## Crystals of space group R3 that contain oxygen: calculated volume per atom, density and band gap

We calculated the volume per atom, density and band gap of 8 crystals of space group R3 that contain oxygen using PBEsol as implemented in VASP, and the results are collected in the following table.

\begin{tabular}{lrrr}
\hline
crystal & volume per atom (Å³) & density (g/cm³) & band gap (eV) \\
\hline
Li2TiWO6 & 10.452 & 5.43 & 3.595 \\
Li2HfTeO6 & 10.590 & 6.52 & 3.145 \\
LiNbO3 & 11.360 & 4.32 & 2.451 \\
Sc3Ga3WO12 & 10.798 & 5.83 & 3.285 \\
NbMn2FeO6 & 10.352 & 5.69 & 0.000 \\
In2FeRuO6 & 11.327 & 7.07 & 0.000 \\
Lu2InSbO6 & 13.687 & 8.28 & 2.193 \\
K2NbBiO6 & 16.166 & 4.89 & 1.300 \\
\hline
\end{tabular}

No systematic connection between the band gap and the volume per atom is apparent in these data. A mean band gap of 3.064 eV is found for the 3 crystals that contain lithium, against 1.356 eV for the remaining crystals.

Calculations of this kind do not show whether all of these crystals can be made, and some of them exist only on paper.